We calculated the mean nearest-neighbour distance and density of 12 crystals that contain carbon with MACE-MPA-0 in MACE 0.3.16. The table collects the results.

```
crystal              mean nearest-neighbour distance (Å)  density (g/cm³)
ZrC2O6 (C222)                                     1.4498             3.09
HfW4CN4 (R3m)                                     2.1650            15.00
BeSiCO (I2_12_12_1)                               1.7936             2.89
Si7SnC8 (R3m)                                     1.9097             3.81
Ge7C (Cm)                                         2.2398             5.34
Si5CN8 (R-3m)                                     1.8082             3.80
Nb5CN4 (P-6m2)                                    2.2325             7.99
TiAl2W3C2 (P3m1)                                  2.2712            10.58
Hf2C (rutile)                                     2.2714            12.50
TiTaVC (R3m)                                      2.3124             8.70
Nb3VSiC3 (P3m1)                                   2.2290             6.79
Na2SiSnCO7 (P2_1/m)                               1.6652             3.16
```

HfW4CN4 has the highest density in the table (15.00 g/cm³), and BeSiCO has the lowest density (2.89 g/cm³). The crystals with a higher density mostly also have a larger mean nearest-neighbour distance. One exception is HfW4CN4, whose density (15.00 g/cm³) is higher than that of Ge7C (5.34 g/cm³) while its mean nearest-neighbour distance (2.1650 Å) is smaller than that of Ge7C (2.2398 Å). Averaged over the 3 crystals that contain oxygen, the density is 3.05 g/cm³. The remaining crystals average 8.28 g/cm³.